**Mean nearest-neighbour distance, minimum optical phonon frequency and band gap of crystals of four elements**

The mean nearest-neighbour distance, minimum optical phonon frequency and band gap of 9 crystals of four elements were calculated with PBE, using the unnamed code, and are collected in the table.

| crystal | structure | mean nearest-neighbour distance (Å) | min. optical phonon at Γ (cm⁻¹) | band gap (eV) |
|---|---|---|---|---|
| Ti3CoPd2Ge3 | Amm2 | 2.495 | 54 | 0.0 |
| LaMgBiSb | P4/nmm | 3.147 | 48 | 0.0 |
| Ti2InNi2P | R3m | 2.383 | 123 | 0.2 |
| La2BeSb2Te | P-6m2 | 2.767 | 21 | 0.6 |
| ScGaIn2N4 | Cm | 2.055 | 91 | 0.8 |
| SrZrAg2S4 | Cmm2 | 2.583 | 42 | 1.1 |
| Ba2NbBiO6 | Amm2 | 2.150 | 39 | 1.1 |
| Li2MgNb2O7 | I4/mmm | 2.029 | −228 | 1.6 |
| CsCa2Nb3O10 | P4/mmm | 2.081 | −133 | 1.6 |

The 3 crystals that contain niobium have a mean band gap of 1.4 eV, the others one of 0.5 eV. The data show a tendency for the minimum optical phonon frequency to be lower in crystals whose band gap is larger. Comparing ScGaIn2N4 with LaMgBiSb gives a counterexample. The band gap of ScGaIn2N4 (0.8 eV) exceeds that of LaMgBiSb (0.0 eV), while the minimum optical phonon frequency of ScGaIn2N4 (91 cm⁻¹) is higher than that of LaMgBiSb (48 cm⁻¹).

Band gaps calculated with PBE are usually smaller than measured ones. In the table, negative phonon frequencies denote imaginary frequencies. Where one occurs, the structure is not stable in the given form.